The table lists 10 crystals of space group P-3m1 with their net spin moment per atom, density of states near the Fermi level and degree of spin polarisation near the Fermi level, calculated with r2SCAN in the unnamed code. Geometries: relaxed earlier with PBEsol. Values of mean atomic mass follow directly from the chemical formula.

| crystal | mean atomic mass (u) | net moment per atom (μB) | DOS within 0.2 eV of the Fermi level (states/eV per atom) | degree of spin polarisation (%) |
|---|---|---|---|---|
| MnFe2 | 55.54 | 1.9 | 0.82 | 47 |
| Co2Rh | 73.59 | 1.4 | 0.97 | 22 |
| Fe2N3 | 30.74 | 1.0 | 0.24 | 41 |
| AlCo2 | 48.28 | 0.9 | 0.55 | 37 |
| Co2N3 | 31.98 | 0.6 | 0.78 | 40 |
| CrNiSe2 | 67.16 | 0.5 | 0.30 | 98 |
| Na2MnN2 | 25.79 | 0.5 | 0.27 | 35 |
| LaYCo2O6 | 44.17 | 0.4 | 0.17 | 33 |
| LaYV2O6 | 42.57 | 0.4 | 0.36 | 100 |
| MgMnMo2N4 | 40.90 | 0.4 | 0.25 | 22 |

The 4 crystals that contain cobalt have a mean degree of spin polarisation near the Fermi level of 33 %, the others one of 57 %. Sorting by the degree of spin polarisation near the Fermi level gives no clear ordering of the density of states near the Fermi level. It is not shown by these calculations that all of the crystals can be made. Some exist only on paper.